## Crystals of three elements, with calculated formation energy and minimum optical phonon frequency

This entry recorded the formation energy and minimum optical phonon frequency of 19 crystals of three elements. All values were calculated at the MACE-MPA-0 level with MACE.

```
crystal   structure  formation energy (eV/atom)  min. optical phonon at Γ (cm⁻¹)
B5SbN6         P3m1                     -0.6109                               87
Co2NiPd       P-6m2                      0.0955                               96
NaBiTe2        Fdd2                     -0.5314                               30
NbVSe4         Cmmm                     -0.6068                               22
AlInO3           Cm                     -2.3015                               75
CoAgSn2       P-3m1                      0.0066                               95
Zn2SeS         P3m1                     -0.7556                               63
Sc3HfN4       Pm-3m                     -1.9995                              161
KAl9Co2      P6/mmm                     -0.2868                               97
Ta6WGe7        C2/m                      0.0151                              -57
GaNi2Bi      Pmn2_1                     -0.1293                               64
Zn2AlCu5     I4/mmm                     -0.1360                              116
Zn7CuO8        Amm2                     -1.4264                               70
TaPtGe       P4/nmm                     -0.3450                               40
LaNi4Au       P-6m2                     -0.2944                               54
In4Cu7Au       P2/m                      0.0403                              -46
TaNb5N6        P3m1                     -0.7841                               42
HfTa3Si4       Pmm2                     -0.2889                              -69
ZrTi4N5        Immm                     -1.7297                              135
```

No clear relation between the formation energy and the minimum optical phonon frequency appeared in this table. A mean formation energy of -1.2811 eV/atom was found for the 4 crystals that contain nitrogen, compared with -0.4630 eV/atom for the remainder.

Negative numbers in the phonon table denoted imaginary frequencies. Their presence meant that the structure was not stable in this form.